So what's in the table: 7 crystals of space group Fmmm, with maximum zone-centre phonon frequency without LO shift, minimum optical phonon frequency and volume per atom for each, worked out using SevenNet-0 in SevenNet 0.13.0.

```
crystal   max. phonon at Γ, no LO shift (cm⁻¹)  min. optical phonon at Γ (cm⁻¹)  volume per atom (Å³)
VW2Si6                                     372                            81.40                  13.4
TaW2Si6                                    344                            77.60                  14.1
WMo2                                       179                            76.78                  16.1
Nb2W                                       203                            76.33                  17.7
NbW2Si6                                    340                            74.70                  14.2
GaInTeSe                                   238                           −38.56                  29.5
GaInTeS                                    297                           −75.44                  28.2
```

Volume per atom and minimum optical phonon frequency mostly pull in opposite directions in this table. WMo2 and NbW2Si6 don't follow the trend. The volume per atom of WMo2 is 16.1 Å³, that of NbW2Si6 14.2 Å³, yet WMo2 has the higher minimum optical phonon frequency: 76.78 cm⁻¹ against 74.70 cm⁻¹. The series VW2Si6 13.4 Å³, NbW2Si6 14.2 Å³, TaW2Si6 14.1 Å³ changes just one element down the group, yet volume per atom has no consistent direction. The range of volume per atom runs from 13.4 Å³ for VW2Si6 up to 29.5 Å³ for GaInTeSe. Of the crystals listed, 3 contain silicon. Their volume per atom averages 13.9 Å³, against 22.9 Å³ for the remaining ones. The convention in the table is simple: imaginary frequencies are shown as negative values. One of those is enough to say the structure isn't stable in this arrangement.